For 9 crystals of space group P4/mmm that contain nickel, the longitudinal speed of sound and elastic constant C12 were calculated with PET-OMat-S, using UPET, and are given below.

```json
[
  {"crystal": "NbAl3Ni2", "longitudinal speed of sound (km/s)": 6.67, "C12 (GPa)": 89.1},
  {"crystal": "Ti3Ni2Mo", "longitudinal speed of sound (km/s)": 5.59, "C12 (GPa)": 155.3},
  {"crystal": "Fe2Ni2Pd5Si", "longitudinal speed of sound (km/s)": 4.89, "C12 (GPa)": 102.2},
  {"crystal": "MnFeNi2", "longitudinal speed of sound (km/s)": 4.33, "C12 (GPa)": -13.0},
  {"crystal": "Mn5Ni2Pt3", "longitudinal speed of sound (km/s)": 4.43, "C12 (GPa)": 80.8},
  {"crystal": "In4NiAg", "longitudinal speed of sound (km/s)": 3.36, "C12 (GPa)": 36.5},
  {"crystal": "Al8Co3Ni4Rh", "longitudinal speed of sound (km/s)": 6.43, "C12 (GPa)": 131.3},
  {"crystal": "NiRuSi2", "longitudinal speed of sound (km/s)": 6.30, "C12 (GPa)": 141.9},
  {"crystal": "Co9Ni2Pt", "longitudinal speed of sound (km/s)": 5.25, "C12 (GPa)": 116.0}
]
```

No crystal in the table had a longitudinal speed of sound above that of NbAl3Ni2, which was 6.67 km/s, or below that of In4NiAg, which was 3.36 km/s. The longitudinal speed of sound tended to follow the elastic constant C12. Crystals whose elastic constant C12 was higher generally showed a higher longitudinal speed of sound. Ti3Ni2Mo and NbAl3Ni2 went against this. With an elastic constant C12 of 155.3 GPa, Ti3Ni2Mo exceeded NbAl3Ni2, at 89.1 GPa, yet the longitudinal speed of sound of Ti3Ni2Mo was 5.59 km/s and thus lower than the 6.67 km/s of NbAl3Ni2.